The table lists band gap, lattice parameter b and lattice parameter a for 8 crystals of space group Pnma that contain chlorine. I calculated every value with PBE, running VASP 6.6.1.

| crystal | band gap (eV) | b (Å) | a (Å) |
|---|---|---|---|
| Cs3ClO | 1.6 | 4.4953 | 9.8559 |
| Li2HClO | 5.2 | 5.4623 | 9.7889 |
| CdSbS2Cl | 1.6 | 3.9584 | 9.6817 |
| CsPbCl3 | 3.3 | 4.4962 | 9.5652 |
| KClO4 | 5.5 | 5.8069 | 9.0408 |
| HgSbS2Cl | 1.0 | 4.0831 | 8.7937 |
| LaTeCl | 0.9 | 4.5334 | 8.0147 |
| BaCl2 | 5.1 | 4.8086 | 7.9603 |

Cs3ClO has the largest lattice parameter a in the table, at 9.8559 Å, and BaCl2 the smallest, at 7.9603 Å. Between the lattice parameter b and the lattice parameter a there is no clear connection in these results. A mean lattice parameter a of 9.5619 Å holds for the 3 crystals that contain oxygen, compared with 8.8031 Å for the others.